### Computed product of resistivity and mean free path, Young's modulus and Debye temperature of selected crystals of two elements

The table lists the product of resistivity and mean free path, Young's modulus and Debye temperature of 13 crystals of two elements. All values were calculated with PBEsol in VASP.

| crystal | structure | resistivity × mean free path (×10⁻¹⁶ Ω m²) | Young's modulus (GPa) | elastic Debye temperature (K) |
|---|---|---|---|---|
| TaN | rock salt | 4.63 | 345.2 | 441 |
| NiTc3 | Cu3Au type | 5.26 | 378.9 | 509 |
| PdIr | Pmmm | 5.89 | 341.7 | 377 |
| Ni3Ag | Cu3Au type | 6.60 | 208.8 | 413 |
| HfB | rock salt | 6.92 | 237.2 | 394 |
| Ni2B | I4/mcm | 7.78 | 297.6 | 600 |
| Nb2W3 | I4/mmm | 7.94 | 292.1 | 357 |
| FeNi3 | Cu3Au type | 8.39 | 276.3 | 519 |
| V2Pd | P4/nmm | 9.12 | 147.8 | 354 |
| NbW3 | Cmmm | 9.17 | 339.3 | 369 |
| Ta2Ni | I4/mcm | 9.84 | 234.2 | 323 |
| Nb2Si | CdI2 type | 11.03 | 118.7 | 326 |
| YNi2 | cubic Laves | 23.11 | 139.7 | 355 |

Crystals with a higher Young's modulus mostly have a smaller product of resistivity and mean free path. Compare NbW3 with Ni3Ag. NbW3 has the higher Young's modulus of the two, 339.3 GPa against 208.8 GPa. Its product of resistivity and mean free path is still larger, 9.17 ×10⁻¹⁶ Ω m² against 6.60 ×10⁻¹⁶ Ω m². This pair is an exception. The largest product of resistivity and mean free path in the table belongs to YNi2, with 23.11 ×10⁻¹⁶ Ω m². The smallest belongs to TaN, with 4.63 ×10⁻¹⁶ Ω m².